Calculated values (PBEsol, VASP) of the density of states near the Fermi level and distance to the site's neighbours are listed for 15 point defects in crystals that contain silicon.

```
crystal,crystal structure,defect,DOS within 0.4 eV of the Fermi level (states/eV per atom),mean distance to neighbours (Å)
MoSiO4,Cmmm,25% F,0.4,2.0560
Si4GeC3,Amm2,"As-doped, cell of 32 atoms",0.1,2.2662
ZrHfCo4Si4,P4/mmm,12.5% Ge,0.6,2.2887
NiCuSi,half-Heusler,"Zn-doped, cell of 24 atoms",0.5,2.3308
YNi2Si2,I4/mmm,10% Cu,0.5,2.3319
LaRu2Si2,I4/mmm,"Ge-doped, cell of 25 atoms",0.5,2.4431
CoNi3Si8,Cmmm,12.5% Ge,0.2,2.5617
TiCo2NiSi2,Pmc2_1,12.5% Al,0.7,2.5675
Si3Ge2C,P3m1,"Bi-doped, cell of 24 atoms",0.2,2.5758
Zr2TiNiSi4,Pm,6.25% Ga,0.5,2.6474
TiSi,Cmmm,12.5% Ge,0.6,2.7537
ZrCuSi2,P4/nmm,25% Ta,0.3,2.7934
Zr2TiPdSi4,Pm,25% Ge,0.4,2.8279
YTaBe2Si2,P-3m1,"La-doped, cell of 24 atoms",0.2,3.0080
NaAlSi,P4/nmm,25% Mg,0.2,3.2433
```

No clear link between density of states near the Fermi level and distance to the site's neighbours is visible here. The distance to the site's neighbours is largest for NaAlSi with 25% Mg (3.2433 Å) and smallest for MoSiO4 with 25% F (2.0560 Å).